The table below lists the band gap, electron affinity and ionisation energy of 8 single layers that contain chlorine, all calculated with LDA in GPAW 26.7.0. The crystal structures were relaxed beforehand with PBEsol.

```
crystal   band gap (eV)  electron affinity (eV)  ionisation energy (eV)
MgCdICl3           3.37                    3.70                   7.074
MgCdCl4            4.23                    3.98                   8.203
MgCdI3Cl           2.24                    4.10                   6.340
LiBiCl4            2.73                    4.62                   7.356
AgBiCl4            1.38                    4.81                   6.198
KBiCl4             2.57                    5.01                   7.582
CdGeCl6            2.51                    5.10                   7.613
CrCoCl6            0.96                    5.58                   6.536
```

There is a general tendency for the ionisation energy to be higher where the band gap is larger, with some exceptions. One pair that goes against the trend is MgCdICl3 and CdGeCl6. The band gap is 3.37 eV for MgCdICl3 and 2.51 eV for CdGeCl6, while the ionisation energy is 7.074 eV and 7.613 eV, so the ionisation energy of MgCdICl3 is lower despite its larger band gap. The ionisation energy is highest for MgCdCl4, at 8.203 eV, and lowest for AgBiCl4, at 6.198 eV.